Crystals that contain silver: density and extinction coefficient at 589 nm

The following table gives the density and extinction coefficient at 589 nm for 16 crystals that contain silver. The values are results of PBEsol calculations run in VASP 6.6.1.

```
crystal              density (g/cm³)  extinction coefficient at 589 nm
TaAg3 (P4/mmm)                12.215                              3.55
TiAlAg6 (Pmm2)                 9.221                              4.58
Ag4TeSe5 (I4/m)                7.578                              3.89
Ag4TeSe3S2 (Cm)                7.176                              3.47
Ag4TeSe2S3 (C2/m)              6.956                              3.29
GaCd2AgO4 (I-42m)              6.547                              0.50
GaCd2AgO4 (Aem2)               6.534                              0.54
GaCd2AgO4 (Ama2)               6.532                              0.51
Ag4TeS5 (I4/m)                 6.460                              2.90
ScAgO2 (R-3m)                  5.652                              0.00
AlAgO2 (R3m)                   5.625                              0.60
AlAg2BS4 (I-4)                 4.375                              0.00
CaAg2SiS4 (I222)               4.199                              0.20
NaAl2Ag3B2S8 (C2)              3.809                              0.00
Mg4GaInAg2S8 (Amm2)            3.491                              0.17
NaAlAgBS4 (I-4)                3.258                              0.00
```

A similar density does not imply a similar extinction coefficient at 589 nm. For GaCd2AgO4 (Ama2) and Ag4TeS5, the density is 6.532 g/cm³ and 6.460 g/cm³, respectively, while the extinction coefficient at 589 nm is 0.51 and 2.90. Ordering the crystals by density shows that the extinction coefficient at 589 nm mostly follows. Those with a higher density usually have a higher extinction coefficient at 589 nm.

Against this tendency, GaCd2AgO4 (I-42m) has a higher density than Ag4TeS5 (6.547 g/cm³ and 6.460 g/cm³) but a lower extinction coefficient at 589 nm (0.50 and 2.90). Separating out the 3 crystals that contain selenium gives a mean extinction coefficient at 589 nm of 3.55 for this subset and 1.04 for the others.